Maximum atomic spin moment and density of states near the Fermi level calculated for point defects in crystals that contain cobalt

This table reports the maximum atomic spin moment and density of states near the Fermi level of 15 point defects in crystals that contain cobalt, calculated with WC using FLEUR. For every crystal, the structure entering these calculations had first been relaxed with PBEsol.

| crystal | crystal structure | defect | max. spin moment of an atom (μB) | DOS within 0.4 eV of the Fermi level (states/eV per atom) |
|---|---|---|---|---|
| Al2CoNi | P4/mmm | Zn-doped, cell of 32 atoms | 0.477 | 0.486 |
| Fe3Co2Ni | P4/mmm | 16.7% Pt | 2.903 | 0.942 |
| Co | fcc | Ni-doped, cell of 27 atoms | 1.690 | 1.133 |
| MnAlCo2 | Heusler | 25% Ni | 2.781 | 0.503 |
| Ti3AlCo4 | Im-3m | Sn-doped, cell of 32 atoms | 0.651 | 0.883 |
| Co3Ni4Pt | P4/mmm | 25% Cu | 1.748 | 1.187 |
| CoSi | CsCl type | 12.5% In | 0.000 | 0.768 |
| Fe3Co2Ni7 | Pmmm | 14.3% Au | 2.817 | 0.888 |
| FeCo2Ni | P4/mmm | 25% Zn | 2.555 | 1.103 |
| CoCu4 | C2/m | 12.5% Ni | 1.469 | 0.790 |
| MnCoP | Pnma | 25% B | 2.589 | 0.695 |
| Fe5Co4Ni | Cmmm | 20% Mn | 3.084 | 0.833 |
| Al2CoCu3 | R-3m | 16.7% Pt | 0.593 | 0.732 |
| Co4WMo | F-43m | 25% Mn | 1.634 | 1.294 |
| CoPt | R-3m | 6.25% Zn | 1.854 | 1.091 |

The lowest density of states near the Fermi level is found for Zn-doped Al2CoNi (0.486 states/eV per atom), the highest density of states near the Fermi level for Co4WMo with 25% Mn (1.294 states/eV per atom). Comparing the maximum atomic spin moment with the density of states near the Fermi level across the table reveals no systematic trend. The 4 crystals that contain aluminium have a mean density of states near the Fermi level of 0.651 states/eV per atom, compared with 0.975 states/eV per atom for the rest.